We ran MACE-MPA-0 calculations in MACE for 17 crystals that contain antimony, and the table gives their shear modulus and Debye temperature.

| crystal | structure | shear modulus (GPa) | elastic Debye temperature (K) |
|---|---|---|---|
| AlGa3GeSb2Te | Cm | 24 | 237.70 |
| Y2ScSb3 | Immm | 36 | 273.11 |
| AlGa2InSb4 | P1 | 23 | 224.01 |
| TaSbO5 | Cc | 80 | 469.73 |
| Cd2Sb2O7 | Fd-3m | 80 | 485.00 |
| AuSbO2 | R-3m | 15 | 176.05 |
| Al6Sb5As | Cm | 26 | 272.86 |
| Ga2InSb3 | R3 | 23 | 218.19 |
| GaSbSe3 | Cc | 9 | 146.82 |
| Al3SbAs2 | Cmcm | 29 | 299.40 |
| Al3InSb2As2 | Amm2 | 25 | 262.38 |
| MnReSb8 | P1 | 28 | 211.50 |
| In7Sb3P4 | R3m | 19 | 208.61 |
| Sc2PdPtSb2 | P-4m2 | 43 | 275.70 |
| Ta2NbSb | Ama2 | 84 | 321.78 |
| AlInSbN | R3m | 20 | 235.52 |
| AlGaIn2Sb4 | Amm2 | 21 | 208.51 |

In most pairs, the crystal with the higher Debye temperature also has the higher shear modulus. The tendency does not hold for AlGa3GeSb2Te and MnReSb8. The Debye temperature of AlGa3GeSb2Te is higher, at 237.70 K against 211.50 K, but its shear modulus is lower: 24 GPa against 28 GPa. Likewise, AlInSbN has a higher Debye temperature than Ga2InSb3 (235.52 K and 218.19 K), but the shear modulus of AlInSbN is lower, at 20 GPa for AlInSbN against 23 GPa for Ga2InSb3. The highest Debye temperature in the table belongs to Cd2Sb2O7, at 485.00 K. At the other end is GaSbSe3, with 146.82 K.